Films with (010) faces and their work function and density of states near the Fermi level

Calculations with PBE in SIESTA 5.4.2 provide the work function and density of states near the Fermi level of 13 films with (010) faces, which are given in the table below. The calculations use structures that had previously been relaxed with PBEsol.

```json
[
  {"crystal": "ZrPtGe2(010)", "crystal structure": "Pmn2_1", "film": "6.2 Å", "work function (eV)": 3.614, "DOS within 0.2 eV of the Fermi level (states/eV per atom)": 0.57},
  {"crystal": "SrLaPd4As4(010)", "crystal structure": "C2/m", "film": "6.5 Å", "work function (eV)": 3.666, "DOS within 0.2 eV of the Fermi level (states/eV per atom)": 0.49},
  {"crystal": "LaPt2SiGe(010)", "crystal structure": "Pmm2", "film": "15.1 Å", "work function (eV)": 3.830, "DOS within 0.2 eV of the Fermi level (states/eV per atom)": 0.50},
  {"crystal": "CoNiSi2(010)", "crystal structure": "Pmc2_1", "film": "17.2 Å", "work function (eV)": 3.890, "DOS within 0.2 eV of the Fermi level (states/eV per atom)": 0.42},
  {"crystal": "Ti2AlCo2Ir(010)", "crystal structure": "Amm2", "film": "5.6 Å", "work function (eV)": 4.006, "DOS within 0.2 eV of the Fermi level (states/eV per atom)": 0.91},
  {"crystal": "TiMoSi2(010)", "crystal structure": "P2_1/m", "film": "6.0 Å", "work function (eV)": 4.175, "DOS within 0.2 eV of the Fermi level (states/eV per atom)": 0.78},
  {"crystal": "IrTe2(010)", "crystal structure": "C2/m", "film": "4.0 Å", "work function (eV)": 4.380, "DOS within 0.2 eV of the Fermi level (states/eV per atom)": 0.63},
  {"crystal": "TiSi2(010)", "crystal structure": "Fddd", "film": "10.2 Å", "work function (eV)": 4.441, "DOS within 0.2 eV of the Fermi level (states/eV per atom)": 0.56},
  {"crystal": "PdSi(010)", "crystal structure": "Pnma", "film": "5.2 Å", "work function (eV)": 4.484, "DOS within 0.2 eV of the Fermi level (states/eV per atom)": 0.39},
  {"crystal": "Pd5PtGe3(010)", "crystal structure": "Amm2", "film": "17.3 Å", "work function (eV)": 4.493, "DOS within 0.2 eV of the Fermi level (states/eV per atom)": 0.26},
  {"crystal": "CoPtSi2(010)", "crystal structure": "Pmc2_1", "film": "5.9 Å", "work function (eV)": 4.542, "DOS within 0.2 eV of the Fermi level (states/eV per atom)": 0.47},
  {"crystal": "Fe5Ni(010)", "crystal structure": "Cmmm", "film": "7.8 Å", "work function (eV)": 4.622, "DOS within 0.2 eV of the Fermi level (states/eV per atom)": 0.97},
  {"crystal": "PdPtSi2(010)", "crystal structure": "Pmc2_1", "film": "12.0 Å", "work function (eV)": 4.647, "DOS within 0.2 eV of the Fermi level (states/eV per atom)": 0.47}
]
```

The density of states near the Fermi level does not follow the work function in any evident way here.